## Values of elastic constant C44 and heat capacity at 300 K for crystals that contain nitrogen

Calculations with PBEsol, performed in VASP, provide the elastic constant C44 and heat capacity at 300 K of the 16 crystals that contain nitrogen shown below.

| crystal | structure | C44 (GPa) | isobaric heat capacity at 300 K (J/(K·mol of atoms)) |
|---|---|---|---|
| YSc2N3 | I4/mmm | 146.2 | 20.26 |
| Ga4AsN3 | P-43m | 95.1 | 20.28 |
| In4AsN3 | P-43m | 48.8 | 21.37 |
| Ga4As3N | P-43m | 53.2 | 22.69 |
| Sr2HN | R-3m | 25.4 | 20.64 |
| TaRuN | P4/nmm | 144.6 | 21.34 |
| HfTi2CN2 | I4/mmm | 178.0 | 19.32 |
| Sc2InN3 | I4/mmm | 137.1 | 20.07 |
| TiNbN2 | P-6m2 | 147.9 | 18.75 |
| YN | rock salt | 126.1 | 21.05 |
| Al3PN2 | P3m1 | 47.3 | 18.11 |
| B3PN2 | I-4m2 | 294.3 | 11.50 |
| ScN | rock salt | 169.6 | 19.09 |
| YN | P6_3/mmc | 99.5 | 20.51 |
| Sr2ZnN2 | I4/mmm | 22.3 | 21.89 |
| AlBN2 | P-4m2 | 212.9 | 12.96 |

At 22.69 J/(K·mol of atoms), Ga4As3N has the highest heat capacity at 300 K in the table, and B3PN2, at 11.50 J/(K·mol of atoms), has the lowest. In most cases, a crystal with a higher elastic constant C44 than another has the lower heat capacity at 300 K of the two. The tendency does not hold for TaRuN and Al3PN2: TaRuN has the higher elastic constant C44 of the two, 144.6 GPa against 47.3 GPa, but its heat capacity at 300 K, 21.34 J/(K·mol of atoms), is higher than that of Al3PN2, 18.11 J/(K·mol of atoms).